For 7 crystals that contain boron, we calculated the effective electron mass and minimum direct gap with PBEsol+D3(BJ), using GPAW, and the results are collected in the table below. Before these calculations, the structures had been relaxed with PBE+D3(BJ). No calculation is needed for the mean atomic mass, which follows from the formula of each crystal.

```
crystal   structure  mean atomic mass (u)  electron mass (mₑ)  minimum direct gap (eV)
B4PN3          Imm2                    15               0.329                    1.102
AlBAsN        P-6m2                    32               0.156                    0.629
CaB2I8        P-3m1                    98               0.392                    1.377
CdB2I8        P-3m1                   104               0.288                    0.716
InBAsN        P-6m2                    54               0.184                    0.717
InB7N8         Cmm2                    19               0.732                    2.770
Al2GaBN4      P-6m2                    24               0.282                    1.994
```

The largest minimum direct gap in the table belongs to InB7N8 (2.770 eV), and the smallest belongs to AlBAsN (0.629 eV). As a rule, though not without exceptions, a larger minimum direct gap goes along with a larger effective electron mass in this set. Compare Al2GaBN4 with B4PN3. The minimum direct gap is larger for Al2GaBN4 (1.994 eV against 1.102 eV), but the effective electron mass of Al2GaBN4 is smaller (0.282 mₑ against 0.329 mₑ).